## Table of mean nearest-neighbour distance and density of states near the Fermi level for films that contain carbon

I calculated the mean nearest-neighbour distance and density of states near the Fermi level of 20 films that contain carbon with PBE in CP2K 2026.2, and the table below lists the results.

<table>
<tr><th>crystal</th><th>crystal structure</th><th>film</th><th>mean nearest-neighbour distance (Å)</th><th>DOS within 0.2 eV of the Fermi level (states/eV per atom)</th></tr>
<tr><td>LaC2(001)</td><td>I4/mmm</td><td>6.6 Å</td><td>1.6941</td><td>0.3</td></tr>
<tr><td>Co2C(001)</td><td>Pnnm</td><td>5.7 Å</td><td>1.8508</td><td>1.7</td></tr>
<tr><td>Ni3B2C(001)</td><td>–</td><td>9 Å, C at the surface</td><td>1.8862</td><td>0.5</td></tr>
<tr><td>HfTa2C3(10-10)</td><td>P-3m1</td><td>8.3 Å</td><td>2.0810</td><td>0.3</td></tr>
<tr><td>NbCrC2(001)</td><td>–</td><td>9 Å, Cr at the surface</td><td>2.0880</td><td>0.5</td></tr>
<tr><td>Ti2CN(110)</td><td>P4/mmm</td><td>6.4 Å</td><td>2.0933</td><td>0.3</td></tr>
<tr><td>W6C5(010)</td><td>C2/m</td><td>9.1 Å</td><td>2.1101</td><td>0.5</td></tr>
<tr><td>Hf3Ta2W5C5(11-20)</td><td>–</td><td>8 Å, Ta at the surface</td><td>2.1113</td><td>0.6</td></tr>
<tr><td>TaNbC(11-20)</td><td>P3m1</td><td>6.2 Å</td><td>2.1126</td><td>0.9</td></tr>
<tr><td>TiC(001)</td><td>rock salt</td><td>10.7 Å</td><td>2.1261</td><td>0.2</td></tr>
<tr><td>TaNbC2(11-20)</td><td>P-6m2</td><td>7.6 Å</td><td>2.1376</td><td>0.4</td></tr>
<tr><td>NbC(001)</td><td>–</td><td>9 Å, Nb at the surface</td><td>2.1443</td><td>0.4</td></tr>
<tr><td>Si3Ge2C(11-20)</td><td>P3m1</td><td>7.3 Å</td><td>2.1537</td><td>0.2</td></tr>
<tr><td>HfNbCN(110)</td><td>P4/mmm</td><td>9.0 Å</td><td>2.1620</td><td>0.5</td></tr>
<tr><td>Hf3Nb2C5(001)</td><td>–</td><td>12 Å, Nb at the surface</td><td>2.1870</td><td>0.2</td></tr>
<tr><td>W2Si2GeC(110)</td><td>–</td><td>9 Å, C at the surface</td><td>2.2003</td><td>0.5</td></tr>
<tr><td>Zr2HfCN2(010)</td><td>Immm</td><td>9.2 Å</td><td>2.2048</td><td>0.2</td></tr>
<tr><td>HfC(001)</td><td>rock salt</td><td>9.3 Å</td><td>2.2691</td><td>0.1</td></tr>
<tr><td>Ti2InC(11-20)</td><td>P6_3/mmc</td><td>6.2 Å</td><td>2.2697</td><td>0.9</td></tr>
<tr><td>W3P2C(100)</td><td>–</td><td>9 Å, C at the surface</td><td>2.3037</td><td>0.6</td></tr>
</table>

In this set the density of states near the Fermi level does not follow the mean nearest-neighbour distance in any clear way. In this set the mean nearest-neighbour distance is smallest for LaC2(001) (1.6941 Å) and largest for W3P2C(100) (2.3037 Å).